**Computed substitution energy and change in volume per atom of point defects in crystals that contain boron**

For 13 point defects in crystals that contain boron, the substitution energy and change in volume per atom given below were calculated with PBEsol using Quantum ESPRESSO.

```
crystal    crystal structure                                                                defect  substitution energy (eV)  change in volume (%)
RhBO3                   R-3c                                            Ru-doped, cell of 40 atoms                     0.076                  0.17
AlBP2                  P-4m2                                            Hg-doped, cell of 32 atoms                     1.911                  0.47
In5BP2N4                P3m1                                            Sn-doped, cell of 36 atoms                     0.659                  0.66
YB2                   P6/mmm                                            Sc-doped, cell of 24 atoms                    -0.496                 -2.00
Ca3BN3                P4/mmm                                            Si-doped, cell of 28 atoms                     4.704                  5.68
VB2                   P6/mmm                                            Cr-doped, cell of 24 atoms                     1.246                 -0.52
B5As2P3                 Imm2                                            Se-doped, cell of 30 atoms                     2.221                  1.23
Fe23B6                 Fm-3m                                             O-doped, cell of 29 atoms                     0.362                  1.07
BaLaCuBO5               P4bm                                            Ag-doped, cell of 36 atoms                     1.257                  2.27
B3AsN2                  P3m1                                             S-doped, cell of 24 atoms                    -1.361                 -1.65
NbB2                  P6/mmm  Hf-doped, +1.2% biaxial strain in the (0001) plane, cell of 24 atoms                    -0.896                  0.66
CrB                     Cmcm                                             P-doped, cell of 24 atoms                     1.431                  3.36
CrFeB4                 P-6m2                                            Ni-doped, cell of 24 atoms                     0.917                  0.81
```

Where the substitution energy is higher, the change in volume per atom is usually larger too. One departure from the trend concerns Hg-doped AlBP2 and O-doped Fe23B6. The substitution energy is 1.911 eV for Hg-doped AlBP2 and 0.362 eV for O-doped Fe23B6, while the change in volume per atom is 0.47 % and 1.07 % respectively, so the change in volume per atom of Hg-doped AlBP2 is smaller. Among the crystals listed, Si-doped Ca3BN3 has the highest substitution energy, at 4.704 eV, and S-doped B3AsN2 the lowest substitution energy, at -1.361 eV. Each defect is neutral, and its energy is calculated for atoms exchanged with the pure elements.